We compute the band gap, effective hole mass and formation energy of 6 crystals of space group P3m1 that contain sulfur with PBE, using CP2K 2026.2, and collect the results in the table.

| crystal | band gap (eV) | hole mass (mₑ) | formation energy (eV/atom) |
|---|---|---|---|
| BaHfS3 | 1.5 | 0.859 | -1.62 |
| CaHfS3 | 1.2 | 0.649 | -1.63 |
| Zn5PbS6 | 0.6 | 0.549 | -0.73 |
| Zn5SnSe3S3 | 0.5 | 0.482 | -0.64 |
| SrHfS3 | 1.3 | 0.687 | -1.64 |
| MnCd4S5 | 0.3 | 0.415 | -0.70 |

The table places BaHfS3 at the top in band gap, with 1.5 eV, and MnCd4S5 at the bottom, with 0.3 eV. Ranked by the effective hole mass and ranked by the band gap, the crystals line up identically. The series CaHfS3 1.2 eV, SrHfS3 1.3 eV, BaHfS3 1.5 eV shows a steady rise in the band gap as the element changes down its group. The mean band gap reaches 1.3 eV among the 3 crystals that contain hafnium and 0.5 eV among the rest.